Density and volume per atom for a set of crystals of space group Amm2

For 9 crystals of space group Amm2, we calculated density and volume per atom with SevenNet-l3i5, using SevenNet 0.13.0. The results are given in the following table. Note on the table: the mean atomic mass follows from the formula and is not an output of the calculations. Not every crystal considered here is necessarily one that can be made. The calculations do not decide this, and some of the structures exist only on paper.

| crystal | density (g/cm³) | volume per atom (Å³) | mean atomic mass (u) |
|---|---|---|---|
| KLuSn2O6 | 6.63 | 13.7 | 54.75 |
| Zn2Cd2Te2SeS | 5.23 | 28.6 | 90.23 |
| Zr2HfTiSe8 | 5.29 | 27.2 | 86.71 |
| Zr2HfNbO8 | 7.00 | 11.5 | 48.49 |
| CoWSi | 12.08 | 12.4 | 90.29 |
| Fe3Co4Ni | 8.58 | 11.2 | 57.74 |
| Zr2HfTiO8 | 6.59 | 11.3 | 44.73 |
| Zn4SeO3 | 5.25 | 15.4 | 48.56 |
| Zr2HfTiS8 | 3.86 | 23.8 | 55.44 |

When the crystals are compared pairwise, the one with the higher density mostly has the smaller volume per atom. An exception is found in CoWSi and Zr2HfTiO8. The density is 12.08 g/cm³ for CoWSi and 6.59 g/cm³ for Zr2HfTiO8, so CoWSi has the higher density, while its volume per atom, 12.4 Å³, is larger than that of Zr2HfTiO8, 11.3 Å³. Although the atoms of CoWSi take up more room than those of Zr2HfTiO8, CoWSi is the denser of the two. This follows from the mean atomic mass, which is 90.29 u for CoWSi and 44.73 u for Zr2HfTiO8. Since density is mean atomic mass over volume per atom, the heavier atoms outweigh the larger volume.